## Calculated elastic constant C44, longitudinal speed of sound, elastic constant C12 and lattice parameter a of crystals with the fcc structure

For 8 crystals with the fcc structure, the elastic constant C44, longitudinal speed of sound, elastic constant C12 and lattice parameter a listed here come from calculations with PW91, carried out in VASP.

| crystal | C44 (GPa) | longitudinal speed of sound (km/s) | C12 (GPa) | a (Å) |
|---|---|---|---|---|
| Au | 24.85 | 3.01 | 133.4 | 4.165 |
| Pt | 61.43 | 3.93 | 217.5 | 3.980 |
| Pd | 62.47 | 4.42 | 154.1 | 3.945 |
| Cu | 74.73 | 4.82 | 121.5 | 3.636 |
| Ir | 250.17 | 5.39 | 230.1 | 3.885 |
| Ni | 124.40 | 5.96 | 158.2 | 3.518 |
| Rh | 179.53 | 6.13 | 180.5 | 3.836 |
| Ru | 244.29 | 6.77 | 223.9 | 3.816 |

At one end of the range stands Au, whose lattice parameter a of 4.165 Å is the largest here. At the other end is Ni, with 3.518 Å. The lattice parameter a and the longitudinal speed of sound tend to pull in opposite directions: where the lattice parameter a is larger, the longitudinal speed of sound is usually lower. Not every crystal follows suit. Although Rh exceeds Cu in lattice parameter a, with 3.836 Å against 3.636 Å, its longitudinal speed of sound of 6.13 km/s is higher than that of Cu, which is 4.82 km/s.